This table holds calculated values of the elastic constant C11, elastic constant C13, Debye temperature and elastic constant C44 for 13 crystals of three elements. All calculations used PET-OMAD-S and were run in UPET.

| crystal | C11 (GPa) | C13 (GPa) | elastic Debye temperature (K) | C44 (GPa) |
|---|---|---|---|---|
| BaICl (P4/nmm) | 40 | 18.9 | 160.0 | 11 |
| Ba2PI (R-3m) | 46 | 17.9 | 168.2 | 16 |
| TaZnSb2 (R3m) | 48 | 56.7 | 53.8 | 1 |
| CdHgS2 (P-4m2) | 86 | 53.8 | 182.4 | 24 |
| BPS4 (I-4) | 90 | 30.1 | 436.3 | 36 |
| Al5SbAs4 (R3m) | 110 | 33.5 | 336.6 | 30 |
| SrAl2H2 (P-3m1) | 113 | 20.1 | 443.9 | 40 |
| HfAgSn (P-62m) | 130 | 104.2 | 195.2 | 53 |
| Al5As2P3 (I-4m2) | 139 | 58.8 | 440.6 | 52 |
| Bi2TeO2 (I4/mmm) | 151 | 43.8 | 236.2 | 27 |
| LaCo2Si2 (I4/mmm) | 239 | 87.0 | 462.9 | 108 |
| TaMoN (P4/nmm) | 482 | 170.2 | 501.2 | 143 |
| AlB5N6 (P3m1) | 702 | 65.2 | 1445.7 | 152 |

The highest Debye temperature belongs to AlB5N6, at 1445.7 K. The lowest belongs to TaZnSb2, at 53.8 K. In most cases, the crystal with the higher Debye temperature also has the higher elastic constant C44. An example that does not fit is BPS4, whose Debye temperature (436.3 K) is higher than that of HfAgSn (195.2 K), although its elastic constant C44 (36 GPa) is lower than that of HfAgSn (53 GPa). Averaged over the 4 crystals that contain aluminium, the Debye temperature is 666.7 K. For the rest it is 266.2 K.